Crystals with the spinel structure: band gaps

For 9 crystals with the spinel structure, the band gaps below were computed with HSE06 using VASP. The geometries come from an earlier relaxation with PBE. No calculation is needed for the mean atomic mass: the formula gives it.

\begin{tabular}{lrr}
\hline
crystal & band gap (eV) & mean atomic mass (u) \\
\hline
MgCo2O4 & 4.1 & 29.45 \\
MgRh2O4 & 3.2 & 42.02 \\
CdCo2O4 & 3.7 & 42.04 \\
CaRh2O4 & 3.1 & 44.27 \\
ZnIn2S4 & 2.2 & 60.47 \\
LiMn2Se4 & 0.0 & 61.81 \\
Y2MgSe4 & 2.2 & 74.00 \\
Y2ZnSe4 & 1.1 & 79.87 \\
Y2CdSe4 & 1.5 & 86.59 \\
\hline
\end{tabular}

Where the mean atomic mass is higher, the band gap tends to be smaller. Compare Y2CdSe4 and LiMn2Se4: the mean atomic mass is 86.59 u against 61.81 u, so higher for Y2CdSe4, but the band gap of Y2CdSe4, 1.5 eV, is larger than the 0.0 eV of LiMn2Se4. Mean band gap: 3.5 eV for the 4 crystals that contain oxygen, 1.4 eV for the rest. MgCo2O4 has the largest band gap in the table, 4.1 eV, and LiMn2Se4 the smallest, 0.0 eV.